### Ionisation energy, minimum direct gap and surface energy of films with (001) faces

The table below lists the ionisation energy, minimum direct gap and surface energy of 8 films with (001) faces, which I calculated with PBE in Quantum ESPRESSO.

| crystal | crystal structure | film | ionisation energy (eV) | minimum direct gap (eV) | surface energy (J/m²) |
|---|---|---|---|---|---|
| NaSb(001) | P2_1/c | 5.6 Å | 3.6 | 1.19 | 0.181 |
| SrO(001) | rock salt | 10.4 Å | 3.6 | 2.39 | 0.511 |
| RbH(001) | rock salt | 15.1 Å | 3.5 | 2.97 | 0.112 |
| MgO(001) | rock salt | 4.3 Å | 5.3 | 3.29 | 0.881 |
| ZnWO4(001) | P2/c | 10.0 Å | 7.7 | 3.49 | 0.761 |
| SiO2(001) | P4_12_12 | 7.1 Å | 8.1 | 3.59 | 1.879 |
| ZnF2(001) | rutile | 6.3 Å | 8.3 | 3.98 | 0.540 |
| NaH(001) | rock salt | 7.2 Å | 4.2 | 4.29 | 0.201 |

In terms of ionisation energy, ZnF2(001) was at the top with 8.3 eV and RbH(001) at the bottom with 3.5 eV. There was a general tendency for a higher ionisation energy to go with a higher surface energy. One exception was ZnF2(001): its ionisation energy was higher than that of MgO(001) (8.3 eV against 5.3 eV), yet its surface energy was lower (0.540 J/m² against 0.881 J/m²).